The table lists the calculated bulk modulus, volume per atom and Young's modulus of 6 crystals of space group P2_1/m, obtained at the PET-OMat-S+D3(BJ) level with UPET. The average atomic mass came from the formula alone, not from the calculations.

| crystal | bulk modulus (GPa) | mean atomic mass (u) | volume per atom (Å³) | Young's modulus (GPa) |
|---|---|---|---|---|
| CdHgBr2Cl2 | 17.9 | 90.62 | 27.946 | 17 |
| InBiSe3 | 35.3 | 112.14 | 26.580 | 46 |
| CdSCl | 51.2 | 59.97 | 22.305 | 39 |
| ZrS3 | 42.6 | 46.85 | 20.149 | 62 |
| HfS3 | 43.4 | 68.67 | 19.794 | 66 |
| TiS3 | 45.3 | 36.01 | 17.622 | 67 |

The highest Young's modulus belonged to TiS3 (67 GPa), the lowest to CdHgBr2Cl2 (17 GPa). Broadly, the crystals with the larger volumes per atom were those with the lower Young's moduli.

Not every pair followed this tendency. InBiSe3 had the larger volume per atom (26.580 Å³ against 22.305 Å³ for CdSCl), yet its Young's modulus was higher: 46 GPa against 39 GPa. The series TiS3 67 GPa, ZrS3 62 GPa, HfS3 66 GPa replaced one element by the next one down its group, but the Young's modulus did not change in one direction only.